The density of states near the Fermi level and volume per atom of crystals of space group I4/mmm

None of the numbers below were measured. The density of states near the Fermi level and volume per atom of these 17 crystals of space group I4/mmm were calculated with PBEsol in the unnamed plane-wave code.

\begin{tabular}{lrr}
\hline
crystal & DOS within 0.2 eV of the Fermi level (states/eV per atom) & volume per atom (Å³) \\
\hline
InAg4Sn2Sb & 0.46 & 22.826 \\
SrAg2Si2 & 0.29 & 19.535 \\
SrPd2Ge2 & 0.55 & 19.422 \\
LuAu2 & 0.32 & 19.278 \\
LaPd2Ge2 & 0.56 & 18.954 \\
LaRu2As2 & 0.50 & 18.285 \\
Sr2Ti2As2OF2 & 0.41 & 17.231 \\
ThCr2Si2 & 0.86 & 16.787 \\
InBi3N4 & 0.10 & 15.577 \\
LaMo2B2 & 0.28 & 15.149 \\
CaCo2P2 & 0.57 & 13.580 \\
VSi3 & 0.76 & 12.716 \\
Al4Co2CuRu & 0.36 & 12.147 \\
Cu8W & 0.46 & 11.958 \\
LaNi2B2C & 0.37 & 11.377 \\
Nb3CN2 & 0.44 & 10.693 \\
Li2PdH2 & 0.09 & 9.569 \\
\hline
\end{tabular}

In this set, the volume per atom does not follow the density of states near the Fermi level in any obvious way. With 0.56 states/eV per atom and 0.57 states/eV per atom, LaPd2Ge2 and CaCo2P2 are almost twins in density of states near the Fermi level. Their volume per atom is another matter: 18.954 Å³ for LaPd2Ge2, 13.580 Å³ for CaCo2P2.